Crystals that contain aluminium: Poisson's ratio and density

Calculations with r2SCAN+rVV10 in the unnamed plane-wave code were performed for 8 crystals that contain aluminium, and the resulting Poisson's ratio and density are collected in the table below.

| crystal | structure | Poisson's ratio | density (g/cm³) |
|---|---|---|---|
| CrAl3Cd2S8 | R-3m | 0.326 | 3.78 |
| ScAlO3 | R3c | 0.264 | 4.11 |
| YScAl2O6 | R3 | 0.290 | 4.49 |
| ScAlCu2O4 | P-3m1 | 0.339 | 4.87 |
| AlInCu2O4 | P-3m1 | 0.354 | 5.93 |
| AlInO3 | cubic perovskite | 0.284 | 6.45 |
| TaAlFe2 | Heusler | 0.224 | 10.60 |
| AlOs2Mo | Heusler | 0.311 | 14.72 |

Of the crystals listed, AlInCu2O4 has the highest Poisson's ratio, at 0.354, and TaAlFe2 the lowest, at 0.224. The values of the Poisson's ratio and of the density show no evident relation to each other in this table.